## Formation energy and volume per atom of crystals of space group P-3m1

The table lists the formation energy and volume per atom of 11 crystals of space group P-3m1, calculated with vdW-DF-cx in VASP. The mean atomic mass in the table is not a result of the calculations but follows directly from the chemical formula.

\begin{tabular}{lrrr}
\hline
crystal & formation energy (eV/atom) & mean atomic mass (u) & volume per atom (Å³) \\
\hline
CrAuTe2 & 0.0301 & 126.0 & 22.86 \\
CrAgTe2 & -0.0432 & 103.8 & 23.08 \\
CrCuTe2 & -0.0317 & 92.7 & 20.80 \\
Hf2TiSi3 & -0.5513 & 81.5 & 17.84 \\
LiCrTe2 & -0.4836 & 78.5 & 22.46 \\
Hf2TiN3 & -1.9821 & 74.5 & 10.78 \\
Hf2TiC3 & -1.0063 & 73.5 & 11.57 \\
Ti3MoGe2 & -0.5442 & 64.1 & 15.20 \\
Ti3Cu2Mo & -0.0903 & 61.1 & 14.46 \\
Ti3MoSi2 & -0.6081 & 49.3 & 14.59 \\
Ti3Al2Mo & -0.3734 & 48.9 & 15.71 \\
\hline
\end{tabular}

The largest volume per atom in the table belongs to CrAgTe2 (23.08 Å³), the smallest to Hf2TiN3 (10.78 Å³). Crystals with a higher formation energy tend to have a larger volume per atom as well. One counterexample is Ti3Cu2Mo, whose formation energy of -0.0903 eV/atom is higher than that of Hf2TiSi3 (-0.5513 eV/atom), although its volume per atom, 14.46 Å³, is smaller than the 17.84 Å³ of Hf2TiSi3. Replacing one element by the next member of its group sometimes raises and sometimes lowers the volume per atom, as the series CrCuTe2 20.80 Å³, CrAgTe2 23.08 Å³, CrAuTe2 22.86 Å³ shows. A mean volume per atom of 22.30 Å³ is found for the 4 crystals that contain tellurium, against 14.31 Å³ for all other entries.